**Calculated density, volume per atom and density of states near the Fermi level for crystals of four elements**

Here are density, volume per atom and density of states near the Fermi level for 9 crystals of four elements. All values come from r2SCAN calculations run in VASP.

| crystal | structure | density (g/cm³) | volume per atom (Å³) | DOS within 0.2 eV of the Fermi level (states/eV per atom) |
|---|---|---|---|---|
| Zr2V3W4Mo | Cmm2 | 12.05 | 16.1 | 0.940 |
| Hf2Ti2WN5 | Imm2 | 11.19 | 10.5 | 0.443 |
| ZrHf3Si3Ge | Pm | 9.40 | 17.3 | 0.257 |
| NiPd2IrSi4 | Pm | 8.55 | 14.0 | 0.228 |
| NbAlNiRu | P4mm | 8.34 | 13.9 | 0.829 |
| ZnInBiTe | R3m | 6.36 | 33.7 | 0.027 |
| AlIn3As2N2 | Cmm2 | 5.77 | 19.7 | 0.120 |
| Cd3BiAs2P | P-6m2 | 5.67 | 30.4 | 0.156 |
| CdSiTeC | R3m | 5.17 | 22.5 | 0.124 |

Density of states near the Fermi level and volume per atom tend to move in opposite directions here: where the density of states near the Fermi level is higher, the volume per atom is mostly smaller. Zr2V3W4Mo and Hf2Ti2WN5 don't fit this. The density of states near the Fermi level of Zr2V3W4Mo is higher (0.940 states/eV per atom vs. 0.443 states/eV per atom), but its volume per atom of 16.1 Å³ is larger than the 10.5 Å³ of Hf2Ti2WN5. Of all crystals in the table, Zr2V3W4Mo has the highest density of states near the Fermi level (0.940 states/eV per atom) and ZnInBiTe the lowest density of states near the Fermi level (0.027 states/eV per atom).